Titanium-doped crystals that contain sulfur: maximum gap near the Fermi level, substitution energy and distance to the site's neighbours

I calculated the maximum gap near the Fermi level, substitution energy and distance to the site's neighbours of 6 titanium-doped crystals that contain sulfur with PBEsol, using VASP 6.6.1, and the values are collected in the table below.

| crystal | crystal structure | defect | max. gap near the Fermi level (eV) | substitution energy (eV) | mean distance to neighbours (Å) |
|---|---|---|---|---|---|
| AlAgS2 | I-42d | Ti-doped, cell of 32 atoms | 1.536 | 0.33 | 2.332 |
| Y2MgS4 | spinel | Ti-doped, cell of 28 atoms | 1.235 | 2.29 | 2.513 |
| Li2VCuS4 | P-42m | Ti-doped, cell of 32 atoms | 1.230 | 0.02 | 2.249 |
| AgGaS2 | I-42d | Ti-doped, cell of 32 atoms | 1.137 | −0.74 | 2.322 |
| Sb2S3 | – | Ti-doped, sheet, cell of 30 atoms | 1.111 | −1.88 | 2.299 |
| LuVS4 | I4_1/amd | Ti-doped, cell of 36 atoms | 0.602 | −0.22 | 2.209 |

I see a general trend: a larger distance to the site's neighbours usually comes with a larger maximum gap near the Fermi level. One case that goes against this is Ti-doped Y2MgS4 and Ti-doped AlAgS2: Ti-doped Y2MgS4 has the larger distance to the site's neighbours of the two (2.513 Å against 2.332 Å), yet its maximum gap near the Fermi level of 1.235 eV is smaller than the 1.536 eV of Ti-doped AlAgS2. I find almost equal distances to the site's neighbours for Ti-doped AlAgS2 and Ti-doped AgGaS2, 2.332 Å and 2.322 Å, yet the maximum gap near the Fermi level is 1.536 eV for one and 1.137 eV for the other. Ti-doped Y2MgS4 comes out on top in distance to the site's neighbours at 2.513 Å, while Ti-doped LuVS4 sits at the bottom with 2.209 Å. These are neutral defects, with energies referred to the pure elements for the atoms added or removed.